For 13 crystals of space group F-43m, I calculated the Debye temperature, elastic constant C12 and lattice parameter a with PBE in the unnamed plane-wave code. The results are in the table below. I should add that the mean atomic mass comes from the formula, not from the calculations.

```
crystal     elastic Debye temperature (K)  mean atomic mass (u)  C12 (GPa)  a (Å)
Ti2CoSi                             450.6                    46        117  6.020
MnAlNiSi                            557.2                    42        151  5.678
CsLiMoO4                            228.3                    43         28  8.521
CoW2Si                              284.5                   114        218  6.063
MgZrTlAg                            222.9                   107         66  6.974
MgScTlAg                            228.9                    95         55  6.965
BaNaTiBiO6                          451.7                    51         71  8.178
MgTiTlAg                            241.5                    96         65  6.803
MgHfTlAg                            211.3                   129         65  6.952
Na2CdGe                             209.6                    58         23  7.082
CsLiCrO4                            247.0                    37         29  8.228
Na2CdPb                             145.6                    91         21  7.506
CsLiWO4                             204.7                    55         28  8.552
```

Crystals with a higher elastic constant C12 tend, on the whole, to have a higher Debye temperature as well. For MgZrTlAg and CsLiCrO4 the tendency is reversed. The elastic constant C12 is 66 GPa for MgZrTlAg and 29 GPa for CsLiCrO4, while the Debye temperature is 222.9 K and 247.0 K, so that the Debye temperature of MgZrTlAg is lower despite its higher elastic constant C12.

Another exception is CoW2Si, whose elastic constant C12 of 218 GPa is higher than that of BaNaTiBiO6 (71 GPa), while its Debye temperature (284.5 K) is nonetheless lower than the value for BaNaTiBiO6 (451.7 K). At 218 GPa, the elastic constant C12 of CoW2Si is the highest in the table. That of Na2CdPb, at 21 GPa, is the lowest. Of the crystals in the table, 3 contain silicon. Their mean elastic constant C12 is 162 GPa, while that of the others is 45 GPa.